**Computed maximum zone-centre phonon frequency without LO shift, shear modulus, volume per atom and formation energy of crystals of space group Cmm2 that contain molybdenum**

In the following table you will find 9 crystals of space group Cmm2 that contain molybdenum together with their maximum zone-centre phonon frequency without LO shift, shear modulus, volume per atom and formation energy. All of these numbers were calculated with MACE-MPA-0 in MACE.

```json
[
  {"crystal": "NbW2MoC4", "max. phonon at Γ, no LO shift (cm⁻¹)": 602.5, "shear modulus (GPa)": 171.8, "volume per atom (Å³)": 10.64, "formation energy (eV/atom)": -0.122},
  {"crystal": "Ti2NbMoC4", "max. phonon at Γ, no LO shift (cm⁻¹)": 543.6, "shear modulus (GPa)": 69.6, "volume per atom (Å³)": 10.95, "formation energy (eV/atom)": -0.222},
  {"crystal": "Ta2NbMoC4", "max. phonon at Γ, no LO shift (cm⁻¹)": 547.4, "shear modulus (GPa)": 105.9, "volume per atom (Å³)": 11.35, "formation energy (eV/atom)": -0.213},
  {"crystal": "Hf2NbMoC4", "max. phonon at Γ, no LO shift (cm⁻¹)": 519.8, "shear modulus (GPa)": 56.2, "volume per atom (Å³)": 12.04, "formation energy (eV/atom)": -0.192},
  {"crystal": "TaW2Mo3", "max. phonon at Γ, no LO shift (cm⁻¹)": 231.6, "shear modulus (GPa)": 119.1, "volume per atom (Å³)": 16.22, "formation energy (eV/atom)": -0.044},
  {"crystal": "TaWMo2", "max. phonon at Γ, no LO shift (cm⁻¹)": 225.1, "shear modulus (GPa)": 117.3, "volume per atom (Å³)": 16.42, "formation energy (eV/atom)": -0.073},
  {"crystal": "Zr2V3W4Mo", "max. phonon at Γ, no LO shift (cm⁻¹)": 244.9, "shear modulus (GPa)": 72.3, "volume per atom (Å³)": 16.45, "formation energy (eV/atom)": 0.061},
  {"crystal": "TiTaMo2", "max. phonon at Γ, no LO shift (cm⁻¹)": 211.4, "shear modulus (GPa)": 66.8, "volume per atom (Å³)": 16.58, "formation energy (eV/atom)": -0.056},
  {"crystal": "TaNbMo2", "max. phonon at Γ, no LO shift (cm⁻¹)": 229.7, "shear modulus (GPa)": 80.6, "volume per atom (Å³)": 16.95, "formation energy (eV/atom)": -0.066}
]
```

The volume per atom ranges from 10.64 Å³ for NbW2MoC4 to 16.95 Å³ for TaNbMo2. A higher maximum zone-centre phonon frequency without LO shift usually goes with a smaller volume per atom here. The tendency does not hold for Ta2NbMoC4 and Ti2NbMoC4. The maximum zone-centre phonon frequency without LO shift of Ta2NbMoC4 is 547.4 cm⁻¹ and that of Ti2NbMoC4 is 543.6 cm⁻¹, but the volume per atom of Ta2NbMoC4, 11.35 Å³, is larger than the 10.95 Å³ of Ti2NbMoC4. Averaged over the 4 crystals that contain carbon, the volume per atom is 11.24 Å³, compared with 16.52 Å³ for the remaining crystals.